**The density, volume per atom and minimum optical phonon frequency of crystals that contain selenium**

For a first look at crystals that contain selenium, the table shows the density, volume per atom and minimum optical phonon frequency of 8 of them, as calculated with vdW-DF-C09 in SIESTA 5.4.2. The mean atomic mass in the table is not a result of the calculations. It follows directly from the chemical formula.

```
crystal	density (g/cm³)	volume per atom (Å³)	min. optical phonon at Γ (cm⁻¹)	mean atomic mass (u)
InSe (I4/mcm)	5.9	27.279	-32.9	96.90
Sn3Se2S (P-3m1)	5.7	26.383	45.6	91.02
SnSe2 (CdI2 type)	6.0	25.439	128.9	92.22
Zn3TeSe2 (I-4m2)	5.3	25.022	43.4	80.28
GaInSe2 (R-3m)	6.0	23.867	77.2	85.62
GeSe2 (CdI2 type)	5.8	22.183	136.0	76.86
NaGaSe2 (R-3m)	4.8	21.872	84.8	62.66
TiSe (NiAs type)	6.2	17.092	175.1	63.42
```

The highest minimum optical phonon frequency belongs to TiSe (175.1 cm⁻¹), and the lowest to InSe (−32.9 cm⁻¹). The volume per atom and the minimum optical phonon frequency tend to move in opposite directions: where the volume per atom is larger, the minimum optical phonon frequency is mostly lower. Here is one case that does not fit: the volume per atom is 25.439 Å³ for SnSe2 and 23.867 Å³ for GaInSe2, while the minimum optical phonon frequency is 128.9 cm⁻¹ for SnSe2 and 77.2 cm⁻¹ for GaInSe2, so SnSe2 has the higher minimum optical phonon frequency of the two. A quick word on reading this table: a negative phonon frequency here stands for an imaginary frequency. It tells us that the structure is not stable in this form.